Density, density of states near the Fermi level and volume per atom of crystals that contain titanium

We tabulate the density, density of states near the Fermi level and volume per atom for 10 crystals that contain titanium. Every entry was calculated. The method is r2SCAN, and the program is GPAW.

```
crystal,structure,density (g/cm³),DOS within 0.2 eV of the Fermi level (states/eV per atom),volume per atom (Å³)
TiSi2,Fddd,4.11,0.35,14.0
TiTaAl6,C2/m,5.18,0.30,15.7
ZrTi3N4,Cmmm,5.90,0.41,10.2
ZrTiCN,R3m,6.11,0.30,11.2
Zr3Ti2N5,C2/m,6.57,0.38,11.1
Sr2TiIrO6,P4/mmm,7.02,0.36,12.1
TiAg,CsCl type,7.43,0.71,17.4
TiInCu2,Heusler,8.07,0.45,14.9
Ti3Hg,Pm-3n,8.24,0.77,17.3
TiAlWC,P-6m2,8.41,0.54,13.4
```

The density of states near the Fermi level mostly grows with the density. A few crystals may break this pattern. Sr2TiIrO6 and ZrTi3N4 go against this tendency. Sr2TiIrO6 has the higher density, 7.02 g/cm³ against 5.90 g/cm³. Yet its density of states near the Fermi level is lower, 0.36 states/eV per atom against 0.41 states/eV per atom.